Listed below are 11 gallium vacancies in crystals that contain arsenic with their outward shift of the neighbours and defect formation energy, calculated in GPAW 26.7.0 at the PBE level.

```
crystal      crystal structure                                                defect  mean outward shift of neighbours (Å)  defect formation energy (eV)
AlGa4As5                    Cm            Ga vacancy (site 4 of 4), cell of 29 atoms                                -0.219                          3.40
Ga2SbAs                   Pmm2  Ga vacancy (next to 3 As and 1 Sb), cell of 23 atoms                                -0.346                          2.52
Ga4SbAs3                 P-43m                          Ga vacancy, cell of 31 atoms                                -0.301                          2.69
Ga2InAs3                  P3m1            Ga vacancy (site 1 of 2), cell of 23 atoms                                -0.186                          3.06
Ga3InSb2As2               Amm2            Ga vacancy (site 1 of 2), cell of 31 atoms                                -0.247                          2.42
GaBAs2                     R3m                          Ga vacancy, cell of 27 atoms                                -0.315                          1.32
AlGa7As8                    Cm            Ga vacancy (site 4 of 5), cell of 31 atoms                                -0.176                          3.14
GaAlAs2                  P-4m2                          Ga vacancy, cell of 31 atoms                                -0.143                          3.60
GaIn3As4                 P-43m                          Ga vacancy, cell of 31 atoms                                -0.258                          3.35
AlGa2SbAs2                Imm2           Ga vacancy (next to 4 As), cell of 29 atoms                                -0.182                          3.13
GaInBiAs                   R3m                          Ga vacancy, cell of 27 atoms                                -0.404                          1.52
```

In the table, the defect formation energy of the Ga vacancy in GaAlAs2 (3.60 eV) is the highest, and that of the Ga vacancy in GaBAs2 (1.32 eV) the lowest. Ordering the crystals by defect formation energy shows that the outward shift of the neighbours is generally larger where the defect formation energy is higher. The Ga vacancy in GaIn3As4 and the Ga vacancy in Ga2InAs3 depart from this tendency. The defect formation energy of the Ga vacancy in GaIn3As4 is higher (3.35 eV against 3.06 eV), but its outward shift of the neighbours is smaller (-0.258 Å against -0.186 Å). The 4 crystals that contain aluminium have a mean defect formation energy of 3.32 eV, the others a mean of 2.41 eV.

The energies listed are for neutral defects, taking the pure elements as the source and sink of atoms.